So what's in the table: 12 point defects in crystals that contain aluminium, with defect formation energy, maximum shift of a host atom and outward shift of the neighbours for each, worked out using SevenNet-0 in SevenNet.

| crystal | crystal structure | defect | defect formation energy (eV) | max. shift of a host atom (Å) | mean outward shift of neighbours (Å) |
|---|---|---|---|---|---|
| Al4CuRu | R-3m | Cu-on-Ru antisite, cell of 24 atoms | 0.36 | 0.03 | 0.0 |
| Hf2AlN | P6_3/mmc | N-on-Al antisite, cell of 32 atoms | 0.76 | 0.17 | 0.0 |
| AlCoCu | P3m1 | Co vacancy, cell of 26 atoms | 1.26 | 0.07 | 0.0 |
| GaAlP2 | P3m1 | P-on-Ga antisite, cell of 36 atoms | 1.29 | 0.05 | 0.0 |
| Al5GaN6 | Cm | Ga-on-Al antisite (site 3 of 5), cell of 36 atoms | 1.82 | 0.06 | 0.1 |
| Al2GaAs2P | P3m1 | Ga vacancy, cell of 23 atoms | 2.26 | 0.28 | −0.3 |
| AlGa3O6 | R3 | Ga-on-Al antisite, cell of 40 atoms | 3.02 | 0.07 | 0.1 |
| AlInO3 | R32 | In vacancy, cell of 39 atoms | 6.58 | 0.48 | 0.1 |
| AlGa2InO6 | R3 | In vacancy, cell of 39 atoms | 7.29 | 0.30 | 0.1 |
| YScAl4N6 | Cm | Al vacancy (site 2 of 2), cell of 35 atoms | 7.84 | 0.42 | 0.3 |
| Sc8Al2GaInN12 | P-1 | Sc vacancy (site 1 of 4), cell of 23 atoms | 8.02 | 0.14 | 0.1 |
| LaAlO3 | Imma | La vacancy, cell of 39 atoms | 11.62 | 0.25 | 0.1 |

The range of defect formation energy runs from 0.36 eV for the Cu-on-Ru antisite in Al4CuRu up to 11.62 eV for the La vacancy in LaAlO3. There's a general trend here: the higher the defect formation energy, the larger the outward shift of the neighbours, more or less. The Ga vacancy in Al2GaAs2P and the Cu-on-Ru antisite in Al4CuRu don't follow the trend. The defect formation energy of the Ga vacancy in Al2GaAs2P is 2.26 eV, that of the Cu-on-Ru antisite in Al4CuRu 0.36 eV, yet the Ga vacancy in Al2GaAs2P has the smaller outward shift of the neighbours: −0.3 Å against 0.0 Å. Averaged over the 4 crystals that contain oxygen, defect formation energy comes to 7.13 eV. For all the others it's 2.95 eV.